**Table of density, mean nearest-neighbour distance and minimum direct gap: crystals of two elements**

Calculated with PBE+D2 in Quantum ESPRESSO 7.5: density, mean nearest-neighbour distance and minimum direct gap of 10 crystals of two elements. The formula alone gives the mean atomic mass. It is not an output of the calculations.

\begin{tabular}{lrrrrr}
\hline
crystal & structure & density (g/cm³) & mean nearest-neighbour distance (Å) & mean atomic mass (u) & minimum direct gap (eV) \\
\hline
NiO2 & P-3m1 & 5.1 & 1.8782 & 30.23 & 0.9 \\
MoTe2 & P6\_3/mmc & 7.7 & 2.7340 & 117.05 & 1.0 \\
MoS2 & P6\_3/mmc & 4.9 & 2.4120 & 53.36 & 1.6 \\
ZrS2 & CdI2 type & 3.8 & 2.5596 & 51.78 & 1.6 \\
CdS & rock salt & 6.2 & 2.6918 & 72.23 & 2.0 \\
TiO2 & P3\_221 & 2.2 & 1.8145 & 26.62 & 3.5 \\
SiC & zinc blende & 3.2 & 1.8849 & 20.05 & 4.6 \\
MgO & rock salt & 3.6 & 2.1007 & 20.15 & 4.8 \\
SiO2 & Ima2 & 1.9 & 1.6198 & 20.03 & 5.9 \\
SrF2 & fluorite & 4.3 & 2.5074 & 41.87 & 7.1 \\
\hline
\end{tabular}

Sorting by mean atomic mass brings out a trend. A higher mean atomic mass generally means a larger mean nearest-neighbour distance. Against the trend, NiO2 has a higher mean atomic mass than MgO, 30.23 u against 20.15 u, and a mean nearest-neighbour distance that is smaller, 1.8782 Å against 2.1007 Å. Also against the tendency: TiO2 has a higher mean atomic mass than SiC (26.62 u and 20.05 u), while its mean nearest-neighbour distance is smaller (1.8145 Å and 1.8849 Å). Of all entries, MoTe2 shows the largest mean nearest-neighbour distance (2.7340 Å) and SiO2 the smallest (1.6198 Å). The mean atomic mass of MgO (20.15 u) hardly differs from that of SiO2 (20.03 u). Their mean nearest-neighbour distance, at 2.1007 Å and 1.6198 Å, differs a good deal.